This table gives calculated values, not measured ones: the band gap and electron affinity of 15 films that contain oxygen, obtained with r2SCAN+D3(BJ) in the unnamed plane-wave code. The crystal structures come from a prior relaxation with r2SCAN.

| crystal | crystal structure | film | band gap (eV) | electron affinity (eV) |
|---|---|---|---|---|
| Sr2HfSiO6(110) | Fm-3m | 8.2 Å | 1.624 | 3.701 |
| Sr2GaSbO6(100) | I4/m | 11.0 Å | 1.587 | 4.660 |
| Zn2CuAs2O8(001) | P-1 | 12.6 Å | 1.669 | 6.067 |
| KSbO3(10-11) | R-3 | 13.6 Å | 3.222 | 1.811 |
| SrBiClO2(100) | Cmcm | 8.5 Å | 2.055 | 3.933 |
| ZrTiO4(110) | C2/m | 7.4 Å | 3.718 | 3.669 |
| Ga2O3(001) | C2/m | 5.6 Å | 2.048 | 5.011 |
| La3LuO6(010) | Cm | 3.8 Å | 3.203 | 1.125 |
| SrBiIO2(100) | Cmcm | 8.8 Å | 1.365 | 4.380 |
| Al2Ga2GeO8(001) | C2/m | 22.9 Å | 2.191 | 4.801 |
| NbAlO4(010) | Pbcn | 11.3 Å | 3.180 | 3.915 |
| CdSnO3(11-20) | R-3 | 8.2 Å | 1.706 | 5.361 |
| Nb2Cu3O8(001) | P-1 | 17.3 Å | 0.775 | 6.760 |
| WSnO4(110) | I4_1md | 9.5 Å | 2.094 | 4.206 |
| LuGaO3(11-20) | R3c | 8.1 Å | 3.097 | 3.557 |

Ranking the crystals by band gap and by electron affinity gives broadly opposite orders, with a larger band gap usually meaning a smaller electron affinity. Al2Ga2GeO8(001) departs from this tendency: its band gap is larger than that of Sr2HfSiO6(110) (2.191 eV against 1.624 eV), yet its electron affinity is larger (4.801 eV against 3.701 eV).